**Crystals with the half-Heusler structure: band gaps**

Here we list band gaps for 16 crystals with the half-Heusler structure. The calculations used HSE06 and were run in VASP. Before these calculations, all structures had been relaxed with PBEsol. The mean atomic mass is not a calculated result. It follows from the formula.

| crystal | mean atomic mass (u) | band gap (eV) |
|---|---|---|
| HfPtGe | 148.73 | 1.552 |
| YAuSn | 134.86 | 0.218 |
| CaAuSb | 119.60 | 0.000 |
| TiRuTe | 92.18 | 1.698 |
| TiPtSi | 90.34 | 1.716 |
| NbFeSb | 90.17 | 1.271 |
| CaAuP | 89.34 | 0.000 |
| LiAgTe | 80.80 | 1.645 |
| TiNiSn | 75.09 | 0.629 |
| ZrCoAs | 75.03 | 1.882 |
| LiAgSe | 64.59 | 1.274 |
| LiAgS | 48.96 | 1.643 |
| ZrNF | 41.41 | 4.718 |
| LiZnP | 34.43 | 1.878 |
| TiNF | 26.96 | 3.029 |
| CaHF | 20.03 | 6.234 |

Replacing one element by the next one down its group does not move the band gap steadily in one direction: LiAgS 1.643 eV, LiAgSe 1.274 eV, LiAgTe 1.645 eV. In most cases, the mean atomic mass is lower where the band gap is larger. This is a tendency, not a rule. The trend does not hold for HfPtGe and CaAuP. Band gap: 1.552 eV for HfPtGe, 0.000 eV for CaAuP. Mean atomic mass: 148.73 u for HfPtGe, 89.34 u for CaAuP. So HfPtGe has the larger band gap, but its mean atomic mass is higher.